# Mean nearest-neighbour distance and minimum direct gap calculated for crystals of space group P-3m1

I calculated the mean nearest-neighbour distance and minimum direct gap of 12 crystals of space group P-3m1 with PBEsol, using GPAW, and collected the results in the following table.

```
crystal     mean nearest-neighbour distance (Å)  minimum direct gap (eV)
BaCd2As2                                   2.83                    0.230
Sr3TeO2                                    2.74                    0.355
Ba2GeTe3                                   3.29                    0.519
BaCd2P2                                    2.75                    0.757
Ca3Sb2                                     3.14                    0.973
LiCuB2C2                                   1.85                    1.014
Ca2NF                                      2.43                    1.621
KAgF2                                      2.53                    1.801
LaAlO3                                     2.12                    2.731
Ba3MgNb2O9                                 2.15                    3.031
LaYO3                                      2.33                    3.871
Rb2TiF6                                    2.12                    5.043
```

The largest minimum direct gap in the table was found for Rb2TiF6, at 5.043 eV, while the smallest minimum direct gap was that of BaCd2As2, at 0.230 eV. When the crystals were compared, those with a larger minimum direct gap mostly had a smaller mean nearest-neighbour distance.

The trend was broken by LaYO3 and LiCuB2C2: although the minimum direct gap of LaYO3 (3.871 eV) was larger than that of LiCuB2C2 (1.014 eV), its mean nearest-neighbour distance (2.33 Å) was larger than that of LiCuB2C2 (1.85 Å). The mean minimum direct gap was 2.822 eV for the 3 crystals that contain fluorine and 1.498 eV for the remaining ones.